This table gives formation energy, minimum optical phonon frequency, maximum zone-centre phonon frequency without LO shift and density for 8 crystals that contain lead. None of these values are measured. They come from PET-OMat-S calculations carried out in UPET.

| crystal | structure | formation energy (eV/atom) | min. optical phonon at Γ (cm⁻¹) | max. phonon at Γ, no LO shift (cm⁻¹) | density (g/cm³) |
|---|---|---|---|---|---|
| InCo3PbS2 | R-3m | −0.2746 | 59.7 | 397.6 | 8.1 |
| Pb5TeSe4 | C2/m | −0.5314 | 19.1 | 127.9 | 7.9 |
| Pb2SeS | Pmm2 | −0.5479 | −38.3 | 96.7 | 7.6 |
| Sn2PbSe2S | P-3m1 | −0.4709 | −31.5 | 183.1 | 6.4 |
| Ag2GePbS4 | C2/m | −0.1580 | −76.6 | 242.4 | 6.4 |
| Li2InPb | P6_3/mmc | −0.1430 | −32.0 | 320.4 | 5.4 |
| Na2SnPb | P6_3/mmc | −0.1318 | −32.4 | 163.3 | 5.0 |
| Si5Pb | P3m1 | 0.2454 | 47.8 | 468.3 | 4.1 |

- Of all the crystals listed, InCo3PbS2 has the highest density, at 8.1 g/cm³. The lowest value belongs to Si5Pb, at 4.1 g/cm³.
- Crystals with a higher density mostly have a lower formation energy, though this is a tendency and not a strict rule.
- The trend does not hold for InCo3PbS2 and Pb2SeS. The density is 8.1 g/cm³ for InCo3PbS2 and 7.6 g/cm³ for Pb2SeS, while the formation energy is −0.2746 eV/atom and −0.5479 eV/atom respectively, so the formation energy of InCo3PbS2 is higher.
- The mean density is 7.1 g/cm³ for the 4 crystals that contain sulfur and 5.6 g/cm³ for all others.

Some entries in the phonon table are negative. Read these as imaginary frequencies, which tell us that the structure in its present form is not stable.